What follows is a table of 8 crystals that contain cobalt. The density of states near the Fermi level and maximum atomic spin moment given for each were calculated in VASP with revPBE. The crystal structures had been relaxed beforehand with another method, PBE.

```
crystal     structure  DOS within 0.2 eV of the Fermi level (states/eV per atom)  max. spin moment of an atom (μB)
FeCoB            Fmmm                                                      0.750                             1.993
Fe2CoNiB2        Fmm2                                                      0.900                             1.973
Fe2CoCu          Pmmm                                                      0.882                             2.613
Co3Rh            Cmmm                                                      1.316                             1.865
CoNiB            Fmmm                                                      0.851                             0.756
Co3Rh      Cu3Au type                                                      1.316                             1.805
CoPdB            Fmmm                                                      0.881                             1.120
CoRuB            Fmmm                                                      0.931                             1.305
```

Between the density of states near the Fermi level and the maximum atomic spin moment no clear relation can be seen in this table. Taking the 3 crystals that contain iron on their own, we find a mean maximum atomic spin moment of 2.193 μB. For the remaining crystals the mean is 1.370 μB.